Data brief on tin vacancies in crystals that contain tin: maximum atomic spin moment and maximum shift of a host atom

I ran PBEsol calculations in the unnamed code on 13 tin vacancies in crystals that contain tin, and the table below collects their maximum atomic spin moment and maximum shift of a host atom.

| crystal | crystal structure | defect | max. spin moment of an atom (μB) | max. shift of a host atom (Å) |
|---|---|---|---|---|
| EuSn3 | Cu3Au type | Sn vacancy (site 2 of 2), cell of 31 atoms | 6.731 | 0.07 |
| SnO2 | P4_2/mnm | Sn vacancy, cell of 23 atoms | 0.607 | 0.10 |
| Ba2TiSnO6 | Amm2 | Sn vacancy, cell of 39 atoms | 0.295 | 0.22 |
| Ba3ZrSn2O9 | P-3m1 | Sn vacancy, cell of 44 atoms | 0.383 | 0.22 |
| HfSnO4 | P-42_1m | Sn vacancy, cell of 47 atoms | 0.404 | 0.25 |
| Li2SnN2 | P-3m1 | Sn vacancy, cell of 44 atoms | 0.375 | 0.26 |
| Co2AuSn | Pmmm | Sn vacancy, +1% biaxial strain in the (100) plane, cell of 31 atoms | 1.432 | 0.27 |
| Si2SnO6 | C2 | Sn vacancy, cell of 35 atoms | 0.612 | 0.28 |
| MgZnSn2O6 | R3 | Sn vacancy (site 1 of 2), cell of 39 atoms | 0.471 | 0.28 |
| Sn3N4 | P31c | Sn vacancy (site 2 of 2), cell of 27 atoms | 0.911 | 0.60 |
| HfSn3O8 | C222 | Sn vacancy (site 1 of 2), cell of 35 atoms | 0.546 | 0.81 |
| ZrHf2Sn3N8 | P1 | Sn vacancy (site 3 of 3), cell of 27 atoms | 0.582 | 0.89 |
| SnSiO4 | P2 | Sn vacancy (site 1 of 2), cell of 35 atoms | 0.260 | 0.98 |

Sorting by maximum shift of a host atom does not bring the maximum atomic spin moment into any recognisable order. For maximum atomic spin moment, the range runs from 0.260 μB for the Sn vacancy in SnSiO4 up to 6.731 μB for the Sn vacancy in EuSn3. The 8 crystals that contain oxygen have a mean maximum atomic spin moment of 0.447 μB. The others average 2.006 μB.